## Calculated density of states near the Fermi level and mean nearest-neighbour distance of films that contain gold

The table lists the density of states near the Fermi level and mean nearest-neighbour distance of 10 films that contain gold, as calculated with PBE in VASP.

| crystal | crystal structure | film | DOS within 0.2 eV of the Fermi level (states/eV per atom) | mean nearest-neighbour distance (Å) |
|---|---|---|---|---|
| In4CoAu(11-20) | R-3m | 4.5 Å | 0.71 | 2.657 |
| GaAu(001) | – | 10 Å, Ga at the surface | 0.47 | 2.659 |
| CuAuSb2(10-10) | P-3m1 | 15.1 Å | 0.33 | 2.688 |
| Li2Ag3Au(10-10) | – | 8 Å, Au at the surface | 0.29 | 2.693 |
| CuAgAu2Sn2(100) | Immm | 4.1 Å | 0.35 | 2.708 |
| ZnAu(110) | CsCl type | 13.5 Å | 0.31 | 2.748 |
| Li2ZnAu2Sn(10-10) | – | 8 Å, Zn at the surface | 0.33 | 2.760 |
| Mg5Au(10-10) | R32 | 7.7 Å | 0.49 | 2.795 |
| Nb2Au5(001) | – | 12 Å, Nb at the surface | 1.46 | 2.807 |
| CdAuSb(110) | half-Heusler | 9.4 Å | 0.32 | 2.834 |

Among the crystals listed, Nb2Au5(001) has the highest density of states near the Fermi level, at 1.46 states/eV per atom, and Li2Ag3Au(10-10) the lowest, at 0.29 states/eV per atom. The density of states near the Fermi level and the mean nearest-neighbour distance do not appear to be related in any clear way here.